Computed band gap and ionisation energy for films with (010) faces

Here we have 10 films with (010) faces, and for each one the table lists the band gap and ionisation energy, all calculated with revPBE in SIESTA. These calculations start from structures relaxed earlier with another method, namely PBE.

| crystal | crystal structure | film | band gap (eV) | ionisation energy (eV) |
|---|---|---|---|---|
| Mg2CdO3(010) | Immm | 4.5 Å | 1.80 | 4.781 |
| Cs2CuAgO2(010) | C2/m | 8.9 Å | 1.09 | 2.093 |
| Ti2SiTe6(010) | C2/m | 3.6 Å | 0.48 | 4.907 |
| Ta2O5(010) | Cmmm | 13.1 Å | 0.86 | 5.210 |
| YSc2N3(010) | Immm | 4.7 Å | 0.55 | 2.694 |
| HfO2(010) | P2_1/c | 10.4 Å | 2.18 | 3.327 |
| BaAu2PbO4(010) | C2/m | 7.6 Å | 0.22 | 4.388 |
| Ga3AsP2(010) | Imm2 | 17.8 Å | 1.06 | 4.958 |
| Na2MnCl4(010) | Pbam | 18.1 Å | 2.34 | 5.316 |
| BaAl2Si2(010) | Pnma | 4.3 Å | 0.49 | 3.162 |

Sorting these crystals by ionisation energy tells us nothing clear about their band gap. Nothing in the table has an ionisation energy above that of Na2MnCl4(010), 5.316 eV, or below that of Cs2CuAgO2(010), 2.093 eV.